We calculated the transverse speed of sound and lattice parameter c of 6 crystals of space group Cmc2_1 with Stillinger-Weber in LAMMPS. The results are collected in the table below.

```
crystal    transverse speed of sound (km/s)  c (Å)
Zn2CdTe3                               1.87  7.191
Zn3TeS2                                2.72  6.537
CdHg2S3                                2.09  6.755
CdHg2Se3                               1.74  7.011
CdHg2Se2S                              1.85  6.910
CdHg2SeS2                              1.96  6.847
```

As a rule of thumb for this table, the higher the transverse speed of sound, the smaller the lattice parameter c. Not every pair of crystals follows it. Zn2CdTe3 and CdHg2Se3 do not follow this tendency. Zn2CdTe3 has the higher transverse speed of sound (1.87 km/s against 1.74 km/s), but its lattice parameter c is larger (7.191 Å against 7.011 Å).

If we take the 3 crystals that contain selenium, their average transverse speed of sound is 1.85 km/s. The remaining crystals average 2.23 km/s. The transverse speed of sound is highest for Zn3TeS2, at 2.72 km/s, and lowest for CdHg2Se3, at 1.74 km/s.